**Density of states near the Fermi level, distance to the site's neighbours and change in volume per atom of point defects in crystals that contain scandium from calculation**

Below are 8 point defects in crystals that contain scandium. For each one, VASP calculations at the LDA level give the density of states near the Fermi level, distance to the site's neighbours and change in volume per atom shown.

```
crystal      crystal structure                      defect  DOS within 0.4 eV of the Fermi level (states/eV per atom)  mean distance to neighbours (Å)  change in volume (%)
LaSc3N                   Pm-3m                       25% O                                                        1.1                             2.29                -0.140
MgSc4Al2Cd                R-3m  In-doped, cell of 32 atoms                                                        0.7                             2.95                -0.078
Sc2ZrAs2Se2               Pmmm   P-doped, cell of 28 atoms                                                        0.4                             2.59                -0.383
Sc2VN3                   P-3m1  Hf-doped, cell of 24 atoms                                                        0.3                             2.15                 3.167
ScH2                  fluorite                     12.5% O                                                        0.3                             2.02                 4.746
ScB2                    P6/mmm   O-doped, cell of 24 atoms                                                        0.3                             2.06                 0.350
Li5ScTeN2               P4/mmm  Co-doped, cell of 36 atoms                                                        0.2                             1.86                -1.340
YSc2N3                   P-3m1  Hf-doped, cell of 24 atoms                                                        0.1                             2.22                -0.202
```

Knowing the change in volume per atom of a crystal here tells you little about its density of states near the Fermi level.